### Log entry, crystals that contain antimony: elastic constant C44 and shear modulus

Below are calculated elastic constant C44 and shear modulus for 10 crystals that contain antimony. The method throughout is PET-OMAD-S, and the code is UPET.

```
crystal    structure  C44 (GPa)  shear modulus (GPa)
NiSbS          P2_13      54.07                 58.4
Sc6CdB2Sb     P4/mmm      44.73                 55.6
Ga7SbAs6         R3m      31.58                 35.6
GaSbP6           R3m      33.37                 33.0
Al5SbAs4         R3m      29.78                 33.0
AlSb        wurtzite      23.04                 26.8
Al2InSb3        P3m1      21.65                 25.1
Ga2InSb3       I-4m2      29.86                 22.9
TlSbTe2         R-3m      30.28                 17.7
InCuAu2Sb       P3m1      10.08                 10.6
```

The highest shear modulus belongs to NiSbS, with 58.4 GPa, and the lowest shear modulus to InCuAu2Sb, with 10.6 GPa. There is a rough trend in the table: a higher shear modulus mostly comes with a higher elastic constant C44. An exception to watch for is AlSb. Its shear modulus of 26.8 GPa is above the 17.7 GPa of TlSbTe2, and still its elastic constant C44 (23.04 GPa) is lower than that of TlSbTe2 (30.28 GPa).